## Table of distance to the site's neighbours and change in volume per atom for point defects in crystals that contain lead

This table contains distance to the site's neighbours and change in volume per atom of 7 point defects in crystals that contain lead, computed at the r2SCAN+rVV10 level with the unnamed code.

| crystal | crystal structure | defect | mean distance to neighbours (Å) | change in volume (%) |
|---|---|---|---|---|
| PbO2 | Pa-3 | Sb-doped, cell of 24 atoms | 2.02 | −0.862 |
| Zn3Pb5O8 | P4mm | Sb-doped, cell of 32 atoms | 2.07 | −1.362 |
| PbS | rock salt | 12.5% Ir | 2.53 | −5.719 |
| TaPbS2 | P6_3/mmc | 25% Ga | 2.70 | −2.309 |
| Sn2Pb5Se3S4 | Imm2 | 25% P | 2.89 | −1.654 |
| PbTe | rock salt | W-doped, cell of 32 atoms | 2.90 | −1.945 |
| SnPb3Te3Se | P4/mmm | Sb-doped, cell of 32 atoms | 3.10 | −0.457 |

Across the table, the change in volume per atom shows no clear dependence on the distance to the site's neighbours. Of the listed crystals, Sb-doped SnPb3Te3Se has the largest distance to the site's neighbours, at 3.10 Å, and Sb-doped PbO2 the smallest, at 2.02 Å.